# Crystals of space group P2/m that contain sulfur: calculated band gaps

The following table reports calculated band gaps for 11 crystals of space group P2/m that contain sulfur, obtained with LDA (VWN) in FLEUR. Structural relaxation had been carried out separately with r2SCAN+D3(BJ) before the properties were computed. The mean atomic mass is determined by the composition and is therefore not an outcome of the calculations.

```json
[
  {"crystal": "Bi4Te4SeS", "mean atomic mass (u)": 146, "band gap (eV)": 0.23},
  {"crystal": "Sb4Te4SeS", "mean atomic mass (u)": 111, "band gap (eV)": 0.00},
  {"crystal": "As4Te4SeS", "mean atomic mass (u)": 92, "band gap (eV)": 0.42},
  {"crystal": "PtSnSe2S2", "mean atomic mass (u)": 89, "band gap (eV)": 0.65},
  {"crystal": "SnSeS", "mean atomic mass (u)": 77, "band gap (eV)": 0.65},
  {"crystal": "PtSnS4", "mean atomic mass (u)": 74, "band gap (eV)": 0.92},
  {"crystal": "HfSnS4", "mean atomic mass (u)": 71, "band gap (eV)": 0.00},
  {"crystal": "TaReMo2S8", "mean atomic mass (u)": 68, "band gap (eV)": 0.00},
  {"crystal": "ZrSeS", "mean atomic mass (u)": 67, "band gap (eV)": 0.34},
  {"crystal": "NbSnS4", "mean atomic mass (u)": 57, "band gap (eV)": 0.00},
  {"crystal": "SiSeS", "mean atomic mass (u)": 46, "band gap (eV)": 0.44}
]
```

The band gap shows no monotonic trend along As4Te4SeS 0.42 eV, Sb4Te4SeS 0.00 eV, Bi4Te4SeS 0.23 eV, although only one element changes, descending through its group. We find no evident connection between the mean atomic mass and the band gap for this set of crystals.